# Indium-doped crystals compared by change in volume per atom and distance to the site's neighbours

The table below lists the change in volume per atom and distance to the site's neighbours of 8 indium-doped crystals. All values were calculated with PET-OMAD-S in UPET 0.3.1.

| crystal | crystal structure | defect | change in volume (%) | mean distance to neighbours (Å) |
|---|---|---|---|---|
| Rh3IrO8 | C2/m | In-doped, cell of 24 atoms | 3.16 | 2.0924 |
| Ga2BP3 | Pm | In-doped, cell of 24 atoms | 2.45 | 2.4302 |
| ZnCu2GeS4 | I-4 | In-doped, cell of 32 atoms | 2.05 | 2.4756 |
| SiGe3 | Pmn2_1 | In-doped, cell of 32 atoms | 1.82 | 2.5653 |
| Ge4SnC | P3m1 | In-doped, cell of 24 atoms | -1.01 | 2.5782 |
| BaPtSb | P-6m2 | In-doped, cell of 24 atoms | 0.04 | 2.6746 |
| Ta2GaC | P6_3/mmc | In-doped, cell of 32 atoms | 1.20 | 2.9886 |
| LaZn | CsCl type | In-doped, cell of 32 atoms | 1.18 | 3.2787 |

The distance to the site's neighbours and the change in volume per atom tend to move in opposite directions: where the distance to the site's neighbours is larger, the change in volume per atom is mostly smaller. The trend is not followed by In-doped Ta2GaC and In-doped Ge4SnC. The distance to the site's neighbours of In-doped Ta2GaC is larger (2.9886 Å, against 2.5782 Å for In-doped Ge4SnC), while the change in volume per atom of In-doped Ta2GaC, at 1.20 %, is larger than the -1.01 % of In-doped Ge4SnC. The change in volume per atom runs from -1.01 % for In-doped Ge4SnC up to 3.16 % for In-doped Rh3IrO8.